**Table of lattice parameter a and density of states near the Fermi level for crystals of space group P4/mmm that contain ruthenium**

Calculated values of the lattice parameter a and density of states near the Fermi level follow for 6 crystals of space group P4/mmm that contain ruthenium. The method is vdW-DF-C09, and the program is SIESTA. Mean atomic masses are obtained from the formulas, independently of any calculation.

```
crystal	mean atomic mass (u)	a (Å)	DOS within 0.2 eV of the Fermi level (states/eV per atom)
Ba2RuPbO6	68	4.1908	0.2
TaAlRu2	103	3.0960	0.2
Ti5Ru3	68	3.0578	0.7
PtRu	148	2.7073	1.4
Al3RhRu2	64	2.9883	0.6
Ba2ZrRuO6	56	4.0874	0.5
```

In the table, Ba2RuPbO6 has the largest lattice parameter a, at 4.1908 Å, and PtRu has the smallest lattice parameter a, at 2.7073 Å. In most cases, a crystal whose lattice parameter a is larger has a lower density of states near the Fermi level. Ti5Ru3 and Al3RhRu2 run against this tendency. Ti5Ru3 has the larger lattice parameter a, 3.0578 Å against 2.9883 Å, but its density of states near the Fermi level, 0.7 states/eV per atom, is higher than the 0.6 states/eV per atom of Al3RhRu2. With lattice parameter a values of 3.0960 Å and 3.0578 Å, TaAlRu2 and Ti5Ru3 are nearly alike in this respect, yet their density of states near the Fermi level is 0.2 states/eV per atom and 0.7 states/eV per atom, respectively.